The table lists the distance to the site's neighbours and change in volume per atom of 10 lead-doped crystals, which we calculate with MACE-MPA-0 in MACE.

| crystal | crystal structure | defect | mean distance to neighbours (Å) | change in volume (%) |
|---|---|---|---|---|
| InAlSb2 | Cm | Pb-doped, cell of 36 atoms | 3.44 | 0.516 |
| GaAlSb2 | R3m | Pb-doped, +2.4% biaxial strain in the (0001) plane, cell of 28 atoms | 2.94 | 1.133 |
| CdS | zinc blende | Pb-doped, cell of 32 atoms | 2.83 | 1.985 |
| In2CdSnAs4 | I-42m | Pb-doped, cell of 32 atoms | 2.74 | 0.891 |
| Al7GaAs8 | P-4m2 | Pb-doped, cell of 32 atoms | 2.72 | 1.782 |
| Al2InP3 | P3m1 | Pb-doped, cell of 24 atoms | 2.69 | 3.363 |
| BaMn2As2 | I4/mmm | Pb-doped, cell of 25 atoms | 2.68 | 4.323 |
| AlGaInP3 | P3m1 | Pb-doped, cell of 24 atoms | 2.66 | 1.195 |
| AlIn2AsN2 | Pm | Pb-doped, cell of 24 atoms | 2.55 | 7.785 |
| ScAl2GaN4 | P-42m | Pb-doped, cell of 32 atoms | 2.25 | 3.280 |

Pb-doped AlIn2AsN2 gives the largest change in volume per atom, 7.785 %. At the other end, Pb-doped InAlSb2 gives 0.516 %. The table shows a tendency for the change in volume per atom to decrease as the distance to the site's neighbours increases.

A comparison of Pb-doped CdS and Pb-doped AlGaInP3 runs against this tendency. Pb-doped CdS has the larger distance to the site's neighbours of the two (2.83 Å against 2.66 Å), while its change in volume per atom (1.985 %) is larger than that of Pb-doped AlGaInP3 (1.195 %). Close values of the distance to the site's neighbours (2.68 Å for Pb-doped BaMn2As2, 2.66 Å for Pb-doped AlGaInP3) do not bring close values of the change in volume per atom, which are 4.323 % and 1.195 %.